Here we look at 8 crystals that contain copper. Their band gaps, given in the table, come from calculations with BLYP+U carried out in VASP. We start from structures that had already been relaxed with PBEsol. Note that the column for the mean atomic mass comes from the formula alone and not from the calculations.

\begin{tabular}{lrrr}
\hline
crystal & structure & mean atomic mass (u) & band gap (eV) \\
\hline
LiCuO & I4/mmm & 28.8 & 1.847 \\
Al3GaCu4O8 & P-3m1 & 33.3 & 1.962 \\
VMnCuO4 & Cmcm & 33.3 & 1.416 \\
NaCuO & I4/mmm & 34.2 & 1.772 \\
Sc3GaCu4O8 & P-3m1 & 36.7 & 1.472 \\
KCuO & I4/mmm & 39.5 & 1.803 \\
CuO & P4\_2/mmc & 39.8 & 0.000 \\
GaIn3Cu4O8 & P-3m1 & 49.8 & 0.770 \\
\hline
\end{tabular}

The band gap and the mean atomic mass tend to move in opposite directions: where the band gap is larger, the mean atomic mass is usually lower. A case that runs against it is KCuO, whose band gap of 1.803 eV exceeds the 1.416 eV of VMnCuO4, while its mean atomic mass of 39.5 u is higher than the value for VMnCuO4, 33.3 u. The series LiCuO 1.847 eV, NaCuO 1.772 eV, KCuO 1.803 eV replaces a single element by the next one down its group, yet the band gap rises at some steps and falls at others. The band gap ranges from 0.000 eV for CuO up to 1.962 eV for Al3GaCu4O8.